The table lists change in volume per atom, substitution energy and distance to the site's neighbours for 6 point defects in crystals that contain calcium, calculated with MACE-MPA-0+D3(BJ) in MACE.

| crystal | crystal structure | defect | change in volume (%) | substitution energy (eV) | mean distance to neighbours (Å) |
|---|---|---|---|---|---|
| Ca2NCl | R-3m | O-doped, cell of 28 atoms | -1.25 | -3.41 | 2.443 |
| CsCaH3 | R-3m | Lu-doped, −1% biaxial strain in the (111) plane, cell of 35 atoms | -0.85 | 0.20 | 2.119 |
| Ca3SnO | Pm-3m | Ge-doped, cell of 40 atoms | -0.71 | 0.39 | 3.362 |
| Ca3GeO | Pm-3m | As-doped, cell of 40 atoms | -0.46 | -0.73 | 3.383 |
| CaGeN2 | I-42d | Ga-doped, cell of 32 atoms | 0.49 | 0.57 | 1.951 |
| Ca2Ga2O5 | Ima2 | P-doped, cell of 36 atoms | 6.57 | 6.48 | 2.271 |

For the substitution energy, the two ends of the table are O-doped Ca2NCl at -3.41 eV and P-doped Ca2Ga2O5 at 6.48 eV. Crystals with a larger change in volume per atom mostly have a higher substitution energy as well. An exception appears with As-doped Ca3GeO (change in volume per atom -0.46 %, substitution energy -0.73 eV) and Lu-doped CsCaH3 (change in volume per atom -0.85 %, substitution energy 0.20 eV): the crystal with the larger change in volume per atom, As-doped Ca3GeO, has the lower substitution energy. For the 3 crystals that contain oxygen, the mean substitution energy is 2.05 eV. For all other crystals it is -0.88 eV.

The defects are neutral, and their energies refer to atoms exchanged with the pure elements.